# Computed density, mean nearest-neighbour distance and band gap for crystals of space group C2 that contain nitrogen

Calculated values of density, mean nearest-neighbour distance and band gap for 12 crystals of space group C2 that contain nitrogen are given below. All runs used PBE in VASP.

```
crystal       density (g/cm³)  mean nearest-neighbour distance (Å)  band gap (eV)
CaMgHN                   2.47                               2.1976            2.3
YScAl3GaN6               4.96                               2.0723            1.8
ZrHfTi2Cr2N6             7.47                               2.1106            0.0
Ta3Nb3C5N               10.21                               2.1396            0.0
AlGaN2O8                 3.15                               1.4575            4.2
Ta4Nb2CN2               12.83                               2.1713            0.0
Al3B5N8                  2.86                               1.5387            2.9
Ta3Nb3P4N2               9.38                               2.4099            0.0
Sc3Ga2InN6               5.81                               2.1785            1.7
YSc2Al2InN6              5.23                               2.1408            1.5
YSc2AlIn2N6              5.92                               2.1859            1.6
Zr2HfTiN4                8.43                               2.2285            0.0
```

The density was highest for Ta4Nb2CN2 (12.83 g/cm³) and lowest for CaMgHN (2.47 g/cm³). In most cases, a crystal with a higher density showed a smaller band gap. One case ran the other way: AlGaN2O8, with the higher density (3.15 g/cm³ against 2.47 g/cm³ for CaMgHN), had a band gap of 4.2 eV, larger than the 2.3 eV of CaMgHN. The 3 crystals that contain niobium had a mean density of 10.81 g/cm³. The others had a mean of 5.14 g/cm³.